I ran PBEsol calculations in GPAW 26.7.0 for 14 films with (100) faces. The table gives their ionisation energy, band gap and electron affinity. The structures were not relaxed with the method used here. That step was done with r2SCAN.

```json
[
  {"crystal": "Li2GeO3(100)", "crystal structure": "Cmc2_1", "film": "4.8 Å", "ionisation energy (eV)": 6.00, "band gap (eV)": 3.797, "electron affinity (eV)": 2.2},
  {"crystal": "KCdSb(100)", "crystal structure": "P4/nmm", "film": "9.6 Å", "ionisation energy (eV)": 3.15, "band gap (eV)": 0.303, "electron affinity (eV)": 2.8},
  {"crystal": "NaNO2(100)", "crystal structure": "Imm2", "film": "8.9 Å", "ionisation energy (eV)": 5.37, "band gap (eV)": 2.228, "electron affinity (eV)": 3.1},
  {"crystal": "RbKS3(100)", "crystal structure": "Cmc2_1", "film": "14.7 Å", "ionisation energy (eV)": 4.55, "band gap (eV)": 1.288, "electron affinity (eV)": 3.3},
  {"crystal": "PbHBrO(100)", "crystal structure": "Pnma", "film": "7.3 Å", "ionisation energy (eV)": 6.24, "band gap (eV)": 2.808, "electron affinity (eV)": 3.4},
  {"crystal": "Si2Sn(100)", "crystal structure": "I-4m2", "film": "6.1 Å, H-capped", "ionisation energy (eV)": 4.48, "band gap (eV)": 0.997, "electron affinity (eV)": 3.5},
  {"crystal": "Cd3TeSeS(100)", "crystal structure": "Imm2", "film": "4.4 Å", "ionisation energy (eV)": 5.40, "band gap (eV)": 1.813, "electron affinity (eV)": 3.6},
  {"crystal": "Cd3Se2S(100)", "crystal structure": "Imm2", "film": "4.3 Å", "ionisation energy (eV)": 5.85, "band gap (eV)": 2.154, "electron affinity (eV)": 3.7},
  {"crystal": "Cd2TeSe(100)", "crystal structure": "P4/nmm", "film": "8.3 Å", "ionisation energy (eV)": 4.86, "band gap (eV)": 0.986, "electron affinity (eV)": 3.9},
  {"crystal": "AlInAsP(100)", "crystal structure": "Pmn2_1", "film": "10.2 Å", "ionisation energy (eV)": 5.27, "band gap (eV)": 1.095, "electron affinity (eV)": 4.2},
  {"crystal": "RbAuI3(100)", "crystal structure": "C2/m", "film": "17.6 Å", "ionisation energy (eV)": 4.81, "band gap (eV)": 0.593, "electron affinity (eV)": 4.2},
  {"crystal": "AlGa2P3(100)", "crystal structure": "C2", "film": "11.6 Å", "ionisation energy (eV)": 5.39, "band gap (eV)": 1.173, "electron affinity (eV)": 4.2},
  {"crystal": "ZrHfS4(100)", "crystal structure": "I-4m2", "film": "7.6 Å", "ionisation energy (eV)": 5.77, "band gap (eV)": 0.727, "electron affinity (eV)": 5.0},
  {"crystal": "Ga2O3(100)", "crystal structure": "C2/m", "film": "11.9 Å", "ionisation energy (eV)": 7.17, "band gap (eV)": 2.109, "electron affinity (eV)": 5.1}
]
```

Crystals with a larger band gap mostly have a higher ionisation energy as well. It is a tendency, not a strict rule. RbKS3(100) and ZrHfS4(100) go against this. RbKS3(100) has the larger band gap, 1.288 eV against 0.727 eV. Yet its ionisation energy is lower, 4.55 eV against 5.77 eV.